# Table of band gap and mean nearest-neighbour distance for crystals that contain zinc

Calculations with r2SCAN-L in VASP gave the band gap and mean nearest-neighbour distance shown below for 12 crystals that contain zinc.

| crystal | band gap (eV) | mean nearest-neighbour distance (Å) |
|---|---|---|
| ZnO (rock salt) | 1.086 | 2.149 |
| ZnS (rock salt) | 0.000 | 2.539 |
| ZnBeS2 (I-42d) | 3.455 | 2.171 |
| ZnBeS2 (R3m) | 3.170 | 2.160 |
| MgZnO2 (P4/mmm) | 1.919 | 2.122 |
| HfZn2SnO6 (R3) | 2.653 | 2.039 |
| Zn4CdSe3S2 (I-4m2) | 1.521 | 2.418 |
| MgZnGe2As4 (I-4) | 0.588 | 2.470 |
| MgScZn2 (Heusler) | 0.000 | 2.828 |
| ZnSnAsP (R3m) | 0.186 | 2.469 |
| ZnBeO2 (I-42d) | 2.965 | 1.742 |
| ZnGeAs2 (I-42d) | 0.350 | 2.456 |

Most crystals with a larger band gap show a smaller mean nearest-neighbour distance. The tendency does not hold for ZnBeS2 (I-42d) and MgZnO2. Although ZnBeS2 (I-42d) has the larger band gap, 3.455 eV against 1.919 eV, its mean nearest-neighbour distance of 2.171 Å is larger than the 2.122 Å of MgZnO2. Another deviation occurs between ZnBeS2 (R3m) and HfZn2SnO6. The band gap is larger for ZnBeS2 (R3m) (3.170 eV) than for HfZn2SnO6 (2.653 eV), whereas the mean nearest-neighbour distance is larger for ZnBeS2 (R3m) (2.160 Å) than for HfZn2SnO6 (2.039 Å). MgScZn2 has the largest mean nearest-neighbour distance in the table, 2.828 Å, and ZnBeO2 the smallest, 1.742 Å.